# Table of effective electron mass and band gap for crystals of space group I-4m2

This table contains calculated effective electron mass and band gap for 12 crystals of space group I-4m2. Method: PBE. Program: VASP.

```
crystal    electron mass (mₑ)  band gap (eV)
AlGa4P5                 0.365          1.614
AlGa4As5                0.029          0.437
ZrSi6C7                 1.512          0.530
AlGa4N5                 0.180          1.935
BaCaCu4O4               0.657          1.633
NaLiPdH4                0.408          1.919
KNaPdH4                 0.639          2.323
Mg5TeS4                 0.259          1.635
TaInSi2O8               1.504          3.556
Mg5Se3S2                0.224          2.706
RbMnCuS2                1.607          0.479
Ga2TlP3                 0.032          0.332
```

A relation between band gap and effective electron mass cannot be made out from these values.